## Comparing volume per atom, lattice parameter b and lattice parameter c across crystals of space group P2_12_12

This table gives calculated volume per atom, lattice parameter b and lattice parameter c for 9 crystals of space group P2_12_12. All values come from PBE+U calculations that we run in VASP.

\begin{tabular}{lrrr}
\hline
crystal & volume per atom (Å³) & b (Å) & c (Å) \\
\hline
Ba2NiSi2O7 & 15.59 & 8.395 & 5.42 \\
K2NiAs2O7 & 17.05 & 8.509 & 5.83 \\
Na2CrGeO5 & 12.92 & 6.818 & 5.25 \\
Rb2NiAs2O7 & 18.22 & 8.553 & 6.14 \\
K2NiP2O7 & 15.28 & 8.200 & 5.66 \\
Sr2NiGe2O7 & 15.34 & 8.402 & 5.36 \\
Ba2NiGe2O7 & 16.73 & 8.576 & 5.58 \\
Rb2V2NiO7 & 18.66 & 8.788 & 5.95 \\
La2Mn2SiO7 & 14.79 & 7.960 & 5.60 \\
\hline
\end{tabular}

As a rule, the table shows a larger lattice parameter b for crystals whose volume per atom is larger. Ba2NiSi2O7 does not follow this trend. Its volume per atom is larger than that of Sr2NiGe2O7 (15.59 Å³ against 15.34 Å³), but its lattice parameter b is smaller (8.395 Å against 8.402 Å). The largest lattice parameter b we find is that of Rb2V2NiO7, 8.788 Å, and the smallest lattice parameter b is that of Na2CrGeO5, 6.818 Å. Whether all of these crystals can be made is a question these calculations do not answer, and some of them exist only on paper.